### Computed ionisation energy, band gap and electron affinity for films with (110) faces

Here we summarize PBE calculations in PySCF 2.15.1 of the ionisation energy, band gap and electron affinity for 9 films with (110) faces. The structures used here come from an earlier relaxation with LDA.

```
crystal        crystal structure                     film  ionisation energy (eV)  band gap (eV)  electron affinity (eV)
CsAg2Cl3(110)                  –   8 Å, Ag at the surface                   6.976          0.582                     6.4
SnS2(110)                  I-42d                    7.6 Å                   6.050          1.324                     4.7
InAs(110)            zinc blende                    6.4 Å                   4.760          0.356                     4.4
InSb(110)                      –  11 Å, Sb at the surface                   4.441          0.580                     3.9
PbSe(110)              rock salt                   17.4 Å                   4.463          0.645                     3.8
CsTl2Cl3(110)                  –   8 Å, Tl at the surface                   6.073          2.311                     3.8
AgInTe2(110)               I-42d                    4.5 Å                   5.381          1.623                     3.8
CsRb2Cl3(110)                  –   8 Å, Rb at the surface                   5.581          4.305                     1.3
CsCl(110)                      –   8 Å, Cs at the surface                   5.354          4.549                     0.8
```

The band gap is largest for CsCl(110), with 4.549 eV, and smallest for InAs(110), with 0.356 eV. On the whole, a larger band gap goes with a smaller electron affinity, but not in every case. Compare CsAg2Cl3(110) and InAs(110). The band gap is larger for CsAg2Cl3(110) (0.582 eV against 0.356 eV), but the electron affinity of CsAg2Cl3(110) is larger (6.4 eV against 4.4 eV), contrary to the trend. For CsAg2Cl3(110) and InSb(110), the band gap hardly differs (0.582 eV against 0.580 eV), whereas the electron affinity does (6.4 eV against 3.9 eV).